## Crystals of space group P4/mmm that contain tungsten and their elastic constant C12 and c-axis product of resistivity and mean free path

Below are 10 crystals of space group P4/mmm that contain tungsten. We calculated their elastic constant C12 and c-axis product of resistivity and mean free path with r2SCAN, using the unnamed plane-wave code.

\begin{tabular}{lrr}
\hline
crystal & C12 (GPa) & c-axis product of resistivity and mean free path (×10⁻¹⁶ Ω m²) \\
\hline
Ta2IrW & 255.58 & 12.5 \\
PtWMo2 & 244.77 & 5.5 \\
Cu2PtW & 243.95 & 15.5 \\
Ta2RuW & 191.93 & 18.6 \\
TiAlW2 & 168.73 & 6.0 \\
Nb3W & 165.64 & 5.4 \\
TiIr2W & 137.57 & 8.6 \\
CuIr2W & 133.10 & 8.6 \\
NiW & 127.63 & 10.4 \\
AlCo2W & 118.07 & 14.7 \\
\hline
\end{tabular}

Elastic constant C12 and c-axis product of resistivity and mean free path seem unrelated in this set of crystals. Neither follows the other in a clear way.